# Survey of band gaps across crystals that contain oxygen

The band gaps tabulated here were calculated for 7 crystals that contain oxygen. The calculations used PBEsol and were run in CP2K. Note on method: the structures were relaxed with r2SCAN ahead of, and independently of, the calculations reported here. Of the quantities tabulated, only the mean atomic mass is obtained from the formula rather than calculated.

```
crystal,structure,mean atomic mass (u),band gap (eV)
Hf3NbO8,Cmmm,63.0,0.0
Hf3Nb2O10,I4/mmm,58.8,0.0
ZrTi2Pb3O9,Pm,63.5,1.9
TiSnO3,P2_1/m,42.9,2.0
LuNbO4,P2/c,55.3,3.3
Mg4HfSnO8,P2/m,37.3,3.5
TiGeO4,P6_3mc,30.7,4.3
```

Among the crystals that contain niobium, 3 in all, the mean band gap comes to 1.1 eV, whereas the other entries give a mean of 2.9 eV. Taken as a whole, the table suggests that a lower mean atomic mass usually accompanies a larger band gap. ZrTi2Pb3O9 and Hf3Nb2O10 illustrate an exception: the band gap of ZrTi2Pb3O9 (1.9 eV) is larger than that of Hf3Nb2O10 (0.0 eV), but the mean atomic mass of ZrTi2Pb3O9 (63.5 u) is higher than that of Hf3Nb2O10 (58.8 u).